Calculated volume per atom and density for crystals of three elements

Calculations with PBE in VASP give the volume per atom and density shown here. The set holds 7 crystals of three elements. Mean atomic mass needs no calculation. The formula alone gives it. PBE usually gives volumes slightly larger than measured. Densities are therefore slightly too low.

| crystal | structure | volume per atom (Å³) | mean atomic mass (u) | density (g/cm³) |
|---|---|---|---|---|
| Sn2TeS | P6_3/mmc | 29.22 | 99.27 | 5.6 |
| Tb2GeO | I4/m | 20.74 | 101.62 | 8.1 |
| ZrPdSe4 | F-43m | 20.55 | 85.59 | 6.9 |
| Ta3PbO | Pm-3m | 16.48 | 153.21 | 15.4 |
| MgSnO2 | C2/c | 16.35 | 43.75 | 4.4 |
| Al4B3Sb | P6/mmm | 15.52 | 32.76 | 3.5 |
| Be4B2Se | P6/mmm | 15.16 | 19.52 | 2.1 |

Compare the two ends. Ta3PbO shows the highest density, 15.4 g/cm³. Be4B2Se shows the lowest density, 2.1 g/cm³. Look at density and mean atomic mass side by side. A higher density usually comes with a higher mean atomic mass. One exception is ZrPdSe4 compared with Sn2TeS. The density of ZrPdSe4 is higher (6.9 g/cm³ against 5.6 g/cm³). Its mean atomic mass, 85.59 u, is still lower than the 99.27 u of Sn2TeS. Density depends on two things: mean atomic mass and volume per atom. The atoms of Sn2TeS are heavier than those of ZrPdSe4. They also take up more room, 29.22 Å³ against 20.55 Å³. That makes Sn2TeS the less dense crystal. The 3 crystals that contain oxygen have a mean density of 9.3 g/cm³. The others average 4.5 g/cm³.